### Computed maximum atomic spin moment and volume per atom across crystals of space group I4/mcm

The table lists maximum atomic spin moment and volume per atom for 14 crystals of space group I4/mcm, all calculated with PBE in VASP 6.6.1.

| crystal | max. spin moment of an atom (μB) | volume per atom (Å³) |
|---|---|---|
| LaCr2Cu4 | 3.37 | 16.83 |
| MnNi4GeB2 | 2.44 | 10.23 |
| Mn4Sn2P | 2.42 | 15.30 |
| Ta4FeGe3 | 2.40 | 15.93 |
| Nb4FeSi2Ge | 2.23 | 15.59 |
| MnCr2GeC | 2.12 | 11.42 |
| MnMo4Si3 | 2.01 | 13.87 |
| LaCo8Si5 | 0.56 | 12.46 |
| V4CoSb2 | 0.02 | 16.29 |
| Mn4CoPC2 | 0.00 | 9.06 |
| Ca5CdNi2 | 0.00 | 27.49 |
| Lu5Ni2Sb | 0.00 | 22.75 |
| V5GaC2 | 0.00 | 11.13 |
| CoNi4SiB2 | 0.00 | 9.47 |

Taking only the 4 crystals that contain cobalt gives a mean maximum atomic spin moment of 0.15 μB. All other entries give 1.70 μB. In this table the volume per atom and the maximum atomic spin moment show no clear relation.

PBE usually gives volumes slightly larger than measured, and so densities slightly too low.